Calculated net spin moments per atom for crystals that contain bismuth

We ran PBEsol calculations in VASP 6.6.1 for 11 crystals that contain bismuth, and the table shows the resulting net spin moments per atom. The geometries going into these calculations come from a prior relaxation with PBE. Unlike the other columns, the mean atomic mass is worked out from the formula alone. The calculations do not tell us which of these crystals can be made, and a few of them have only been studied on paper.

```
crystal     structure  net moment per atom (μB)  mean atomic mass (u)
Mn2BiSb         P-6m2                      1.69                 110.2
Mn2AlBi        Pmn2_1                      1.44                  86.5
Mn6SnBi         P-6m2                      1.31                  82.2
Mn3Ni3BiP2        P-6                      0.95                  68.0
CrBiPO         P4/nmm                      0.55                  77.0
ScFeBi2O6          R3                      0.50                  61.5
FeRuBi2O6          R3                      0.39                  67.1
AlFeBi2O6      P4/mmm                      0.24                  59.7
RuBiO3            R3m                      0.06                  71.6
TiFe2BiO6          R3                      0.02                  46.5
KCuBi2O6          R32                      0.00                  61.7
```

There is a general trend in the table for the mean atomic mass to be higher where the net spin moment per atom is larger. One exception is ScFeBi2O6. Its net spin moment per atom is larger than that of RuBiO3 (0.50 μB against 0.06 μB), yet its mean atomic mass is lower (61.5 u against 71.6 u).

AlFeBi2O6 and KCuBi2O6 form another exception. The net spin moment per atom of AlFeBi2O6 is 0.24 μB and that of KCuBi2O6 is 0.00 μB, so AlFeBi2O6 has the larger net spin moment per atom of the two. Its mean atomic mass, however, is lower: 59.7 u for AlFeBi2O6 against 61.7 u for KCuBi2O6. Of the crystals in the table, 7 contain oxygen. Their mean net spin moment per atom is 0.25 μB, while the rest average 1.35 μB.